Calculated band gap, electron affinity and ionisation energy of films that contain germanium

In CP2K 2026.2, with LDA, the band gap, electron affinity and ionisation energy were calculated for 15 films that contain germanium, and the table reports the results. Before these calculations, all structures were relaxed with PBE.

| crystal | crystal structure | film | band gap (eV) | electron affinity (eV) | ionisation energy (eV) |
|---|---|---|---|---|---|
| CsRbGeF6(110) | F-43m | 9.5 Å | 5.65 | 2.8 | 8.4 |
| SiGeO4(110) | C222_1 | 15.2 Å | 4.02 | 4.5 | 8.6 |
| MgGeO3(001) | C2/m | 17.8 Å | 2.12 | 5.1 | 7.2 |
| MgGeN2(010) | Pna2_1 | 13.3 Å | 2.05 | 3.7 | 5.8 |
| Si4Ge(100) | C2/m | 5.6 Å, H-capped | 1.81 | 3.3 | 5.1 |
| Ge2Sn(11-20) | P-3m1 | 4.3 Å, H-capped | 1.58 | 3.2 | 4.8 |
| TiGeO4(100) | Cmmm | 13.0 Å | 1.43 | 6.5 | 7.9 |
| ZrGeTe4(110) | Cmc2_1 | 3.8 Å | 1.08 | 4.1 | 5.2 |
| Zn3Si2GeN6(10-10) | P31m | 9.4 Å | 0.79 | 4.8 | 5.6 |
| Sc2GeTe3Se(100) | Imm2 | 11.6 Å | 0.62 | 4.5 | 5.1 |
| SiGe6(100) | C2/m | 16.3 Å, H-capped | 0.55 | 3.7 | 4.2 |
| Ge2Sb2Te5(010) | Cm | 12.2 Å | 0.50 | 4.4 | 4.9 |
| CdGeN2(11-20) | R3m | 6.7 Å | 0.38 | 5.3 | 5.6 |
| Si2GeC(010) | Cm | 6.9 Å | 0.31 | 4.7 | 5.1 |
| SiGe2C3(010) | Cm | 9.6 Å | 0.17 | 4.6 | 4.7 |

Crystals with a larger band gap mostly have a higher ionisation energy as well. With a band gap of 1.58 eV, Ge2Sn(11-20) exceeds CdGeN2(11-20) (0.38 eV) in this respect, yet the ionisation energy of Ge2Sn(11-20), 4.8 eV, is lower than that of CdGeN2(11-20), 5.6 eV. At 5.65 eV, the band gap of CsRbGeF6(110) is the largest in the set. That of SiGe2C3(010), 0.17 eV, is the smallest.